## Computed formation energy, effective hole mass and band gap for a set of crystals that contain tungsten

For each of 7 crystals that contain tungsten, the formation energy, effective hole mass and band gap given in the table were obtained from LDA calculations carried out with VASP.

```json
[
  {"crystal": "W2Pb3O9 (R-3c)", "formation energy (eV/atom)": -2.0154, "hole mass (mₑ)": 0.81, "band gap (eV)": 2.6},
  {"crystal": "WSb2O6 (Aea2)", "formation energy (eV/atom)": -2.0527, "hole mass (mₑ)": 1.94, "band gap (eV)": 1.1},
  {"crystal": "WSeS (P-6m2)", "formation energy (eV/atom)": -0.7982, "hole mass (mₑ)": 0.73, "band gap (eV)": 0.9},
  {"crystal": "W2Se3S (P3m1)", "formation energy (eV/atom)": -0.7025, "hole mass (mₑ)": 0.81, "band gap (eV)": 0.8},
  {"crystal": "WMoS4 (P-6m2)", "formation energy (eV/atom)": -1.0589, "hole mass (mₑ)": 0.69, "band gap (eV)": 0.8},
  {"crystal": "WSnO5 (Pmn2_1)", "formation energy (eV/atom)": -2.1269, "hole mass (mₑ)": 2.31, "band gap (eV)": 0.6},
  {"crystal": "V4WMoO16 (C2)", "formation energy (eV/atom)": -2.4704, "hole mass (mₑ)": 1.86, "band gap (eV)": 0.5}
]
```

For most pairs of crystals in the table, the one with the larger effective hole mass has the lower formation energy. An exception is W2Se3S. Its effective hole mass (0.81 mₑ) is larger than that of WMoS4 (0.69 mₑ), yet its formation energy, -0.7025 eV/atom, is higher than the -1.0589 eV/atom of WMoS4. Of the crystals in the table, 3 contain sulfur. Their effective hole mass averages 0.74 mₑ, against 1.73 mₑ for the others.